## Point defects in crystals that contain mercury: defect formation energy and maximum gap near the Fermi level

Calculations with r2SCAN in VASP were carried out for 19 point defects in crystals that contain mercury, and the resulting defect formation energy and maximum gap near the Fermi level are tabulated below.

```
crystal        crystal structure                                             defect  defect formation energy (eV)  max. gap near the Fermi level (eV)
HgPbS2                       R3m                       Hg vacancy, cell of 27 atoms                          2.21                               1.499
Cd5HgSe3S3                  P3m1                  Cd interstitial, cell of 37 atoms                          0.72                               0.943
Zn3CdHg3Te7                  R3m         Te vacancy (site 2 of 7), cell of 41 atoms                          1.84                               0.263
Ga2HgSe4                     I-4  Se-on-Ga antisite (site 2 of 2), cell of 35 atoms                          3.59                               0.603
ZnCdHgS3                    P3m1                  Cu interstitial, cell of 25 atoms                          1.59                               0.374
Ag2HgSiTe2Se2                 C2                Se-on-Si antisite, cell of 32 atoms                          2.17                               0.514
Cd5HgSeS5                   P31m                   H interstitial, cell of 37 atoms                          1.40                               1.125
Cd3HgSeS3                   P3m1                  Se interstitial, cell of 33 atoms                          1.43                               0.556
ZnHgS2                      P3m1                Hg-on-Zn antisite, cell of 36 atoms                          1.47                               0.742
Cd3HgTe2SeS                   Cm                       Hg vacancy, cell of 31 atoms                          2.16                               0.748
MgCd2Hg3Te6                 P3m1         Cd vacancy (site 2 of 2), cell of 35 atoms                          2.69                               0.219
Zn3Hg3Te2Se3S               P31m                Hg-on-Zn antisite, cell of 36 atoms                          1.07                               0.305
Zn5HgSe6                      Pm         Se vacancy (site 3 of 6), cell of 23 atoms                          4.14                               1.113
HgP4                      P2_1/c                 P-on-Hg antisite, cell of 40 atoms                          1.83                               0.401
ZnHg3Se2S2                  Pmm2                       Se vacancy, cell of 31 atoms                          1.43                               0.894
ZnHg2Te3                      C2  Zn-on-Te antisite (2-fold site), cell of 24 atoms                          1.38                               0.684
Cd4Hg2Se5S                    Cm                   S interstitial, cell of 37 atoms                          1.34                               0.570
Cd2HgS3                     P3m1  Hg-on-Cd antisite (site 2 of 2), cell of 24 atoms                          1.21                               0.637
ZnCd3HgSe5                    Cm                       Zn vacancy, cell of 39 atoms                          3.56                               0.854
```

No systematic connection between the defect formation energy and the maximum gap near the Fermi level can be made out from the values listed.

The defects are neutral, and their energies refer to atoms exchanged with the pure elements.